Calculated band gap and electron affinity for 15 films that contain calcium follow. Method: r2SCAN, program: VASP 6.6.1. Before this step, each structure was relaxed with PBE.

```
crystal            crystal structure                    film  band gap (eV)  electron affinity (eV)
Ca2Zn2SeS3(11-20)               P3m1                  10.4 Å           2.74                    2.53
CaMgS2(10-10)                   R-3m                   6.7 Å           2.29                    3.00
CaZn2Sb2(10-11)                P-3m1                  10.4 Å           0.72                    3.52
CaV2O6(110)                     C2/m                  10.4 Å           2.79                    4.85
SrCa2F6(110)                       –  10 Å, F at the surface           7.27                    1.02
Ba2CaMoO6(110)                 Fm-3m                  12.0 Å           2.35                    2.79
CaMg2Bi2(11-20)                P-3m1                   9.6 Å           1.03                    3.29
SrCaGe(100)                     Pnma                   8.2 Å           0.22                    2.00
Ca2HF3(111)                        –  13 Å, H at the surface           5.10                    1.17
CaClF(11-20)                P6_3/mmc                   7.8 Å           6.12                    1.30
CaMnO3(100)                     Pnma                   8.0 Å           0.44                    5.66
CaGa2As2(11-20)                 R-3m                   4.0 Å           1.28                    2.96
KCaCO3F(11-20)                 P-6m2                   7.7 Å           4.52                    1.49
CaHF(110)               half-Heusler                  11.6 Å           4.57                    0.56
CaF2(111)                          –  13 Å, F at the surface           7.48                    1.00
```

In most pairs of crystals, the one with the larger electron affinity has the smaller band gap. Compare CaV2O6(110) and SrCaGe(100): electron affinity is 4.85 eV and 2.00 eV, band gap is 2.79 eV and 0.22 eV. So CaV2O6(110) has the larger electron affinity but the larger band gap. CaMnO3(100) has the largest electron affinity, 5.66 eV. CaHF(110) has the smallest, 0.56 eV.